Below are the calculated distance to the site's neighbours and change in volume per atom of 9 point defects in crystals that contain carbon. All values were obtained with MACE-MPA-0 in MACE 0.3.16.

| crystal | crystal structure | defect | mean distance to neighbours (Å) | change in volume (%) |
|---|---|---|---|---|
| SiC | P6_3mc | 16.7% Mo | 2.090 | 3.0 |
| Ge3C | P-4m2 | 16.7% Ga | 2.111 | 1.0 |
| Ti2CN | R-3m | B-doped, cell of 28 atoms | 2.190 | 0.8 |
| Ti6AlSiC4 | P-6m2 | B-doped, cell of 48 atoms | 2.191 | 0.7 |
| SnC | P6_3mc | N-doped, cell of 32 atoms | 2.210 | 0.2 |
| Ti2TaAlC2 | P6_3mc | 16.7% Nb | 2.177 | 0.2 |
| Y2MgC2 | P-6m2 | Au-doped, cell of 35 atoms | 2.241 | -0.2 |
| TiTa2C3 | P-3m1 | N-doped, cell of 24 atoms | 2.224 | -0.4 |
| Nb4C3N | P-6m2 | 25% W | 2.212 | -3.5 |

Across the table, the distance to the site's neighbours generally falls as the change in volume per atom rises. The tendency does not hold for Au-doped Y2MgC2 and Nb4C3N with 25% W. The change in volume per atom of Au-doped Y2MgC2 is larger, -0.2 % against -3.5 %, but its distance to the site's neighbours, 2.241 Å, is larger than that of Nb4C3N with 25% W, 2.212 Å. The largest distance to the site's neighbours in the table belongs to Au-doped Y2MgC2, at 2.241 Å. The smallest distance to the site's neighbours belongs to SiC with 16.7% Mo, at 2.090 Å.